For 11 crystals of space group Cmc2_1, the table reports bulk modulus and shear modulus. All entries come from MACE-MPA-0 calculations run in MACE.

\begin{tabular}{lrr}
\hline
crystal & bulk modulus (GPa) & shear modulus (GPa) \\
\hline
Ta2NbN5 & 211.5 & 77.62 \\
AlIn2N3 & 131.8 & 64.19 \\
Al2GaN3 & 174.4 & 106.95 \\
RuMo2N3 & 341.6 & 136.26 \\
ZrTi3Si4 & 143.8 & 86.82 \\
Li2PbO3 & 60.3 & 29.21 \\
ZrTa3Si4 & 179.0 & 95.51 \\
In3SbAs2 & 46.0 & 19.24 \\
ScIn2N3 & 113.1 & 45.83 \\
Sc2ZrO5 & 151.6 & 63.96 \\
BaCa2Sb2 & 31.3 & 17.87 \\
\hline
\end{tabular}

In general, a higher bulk modulus goes with a higher shear modulus in this table. Ta2NbN5 and Al2GaN3 run against this tendency: Ta2NbN5 has the higher bulk modulus of the two (211.5 GPa against 174.4 GPa), yet its shear modulus is lower (77.62 GPa against 106.95 GPa). RuMo2N3 has the highest bulk modulus in the table, at 341.6 GPa, and BaCa2Sb2 the lowest, at 31.3 GPa.